**Exercise: bulk modulus and shear modulus for a set of crystals of two elements**

The table below listed the bulk modulus and shear modulus of 15 crystals of two elements, all calculated with PBEsol in VASP 6.6.1.

```
crystal,bulk modulus (GPa),shear modulus (GPa)
FeRu (P4/mmm),327.2,183.8
Si2Ge (P-3m1),85.4,58.9
K3Na (Fm-3m),4.3,1.5
ZrB (rock salt),169.9,86.7
Au3N (ReO3 type),120.3,23.6
Li3Sc (Cu3Au type),23.1,6.1
Co2Sb (P4/nmm),137.5,55.2
SnO2 (Fd-3m),88.7,54.4
YBr3 (ReO3 type),32.2,14.9
CaBr2 (fluorite),35.8,10.6
CoSe (rock salt),147.2,35.6
PbCl2 (fluorite),43.6,12.8
Si9C (Imm2),103.8,68.8
HfAg (P4/nmm),133.4,58.7
Cs2S (P6_3/mmc),18.6,7.8
```

On the whole, the shear modulus was higher where the bulk modulus was higher. Comparing CoSe with Si2Ge gave a counterexample. The bulk modulus of CoSe, 147.2 GPa, was higher than that of Si2Ge, 85.4 GPa, whereas its shear modulus, 35.6 GPa, was lower than the 58.9 GPa found for Si2Ge. The comparison of Co2Sb and Si9C gave a further exception. For Co2Sb the bulk modulus came out higher, at 137.5 GPa against 103.8 GPa, and the shear modulus came out lower, at 55.2 GPa against 68.8 GPa. The bulk modulus was highest for FeRu and lowest for K3Na, with values of 327.2 GPa and 4.3 GPa.